For 9 crystals that contain lead, the minimum direct gaps were calculated with rSCAN using VASP. The results are given in the table. The structures used in these calculations had previously been relaxed with PBE. The mean atomic mass in the table is determined by the composition alone and is not an output of the calculations.

\begin{tabular}{lrrr}
\hline
crystal & structure & mean atomic mass (u) & minimum direct gap (eV) \\
\hline
Pb5Te4Se & C2/m & 162.54 & 1.00 \\
CdPbS2 & Pmn2\_1 & 95.93 & 1.91 \\
SnPb2S4 & Ama2 & 94.48 & 2.10 \\
Na2Pb6BiSbO12 & R-3 & 82.36 & 1.44 \\
Zr3Hf2Pb5O15 & R3m & 76.27 & 3.48 \\
Ba2ZrPbO6 & P4/mmm & 66.91 & 1.95 \\
Sr2ZrPbO6 & P4/mmm & 56.97 & 2.34 \\
Ba4Ti5PbO15 & P4/mmm & 49.43 & 2.28 \\
Ca2ZrPbO6 & P4/mmm & 47.46 & 2.58 \\
\hline
\end{tabular}

Zr3Hf2Pb5O15 has the largest minimum direct gap of all entries, 3.48 eV, while Pb5Te4Se has the smallest minimum direct gap, 1.00 eV. A higher mean atomic mass is mostly accompanied by a smaller minimum direct gap in this table. One deviation concerns Zr3Hf2Pb5O15 and Ba4Ti5PbO15: with 76.27 u against 49.43 u, Zr3Hf2Pb5O15 has the higher mean atomic mass, yet its minimum direct gap, 3.48 eV, is larger than the 2.28 eV of Ba4Ti5PbO15.